## The work function and density of states near the Fermi level of films that contain niobium, as calculated

The following table holds calculated values of the work function and density of states near the Fermi level for 10 films that contain niobium. The calculations were done with PBE in GPAW.

| crystal | crystal structure | film | work function (eV) | DOS within 0.2 eV of the Fermi level (states/eV per atom) |
|---|---|---|---|---|
| Nb3W(110) | Fm-3m | 6.9 Å | 4.606 | 1.149 |
| Nb3W2Mo(11-20) | P3m1 | 6.8 Å | 4.591 | 1.059 |
| NbWMo2(010) | Cmm2 | 4.5 Å | 4.462 | 0.986 |
| NbW2Mo2(100) | C2/m | 13.1 Å | 4.328 | 0.689 |
| Nb3Ga2(100) | P4/mbm | 10.4 Å | 4.213 | 0.774 |
| Nb2W2Mo(100) | C2/m | 19.7 Å | 4.193 | 0.682 |
| TaNbCN(100) | Imm2 | 6.0 Å | 4.168 | 0.625 |
| TiNbB2(100) | Pmn2_1 | 7.7 Å | 3.861 | 0.597 |
| ScNbB2(100) | Pmn2_1 | 9.5 Å | 3.495 | 0.583 |
| NbVC(11-20) | P3m1 | 7.6 Å | 3.413 | 0.794 |

The work function and the density of states near the Fermi level broadly rise together: the crystals with a larger work function mostly have a higher density of states near the Fermi level. Against this tendency, Nb2W2Mo(100) has a larger work function than NbVC(11-20) (4.193 eV against 3.413 eV) and still a lower density of states near the Fermi level (0.682 states/eV per atom against 0.794 states/eV per atom).

Of all crystals listed, Nb3W(110) has the largest work function, at 4.606 eV, and NbVC(11-20) the smallest, at 3.413 eV. The mean work function is 4.436 eV among the 5 crystals that contain tungsten and 3.830 eV among the others.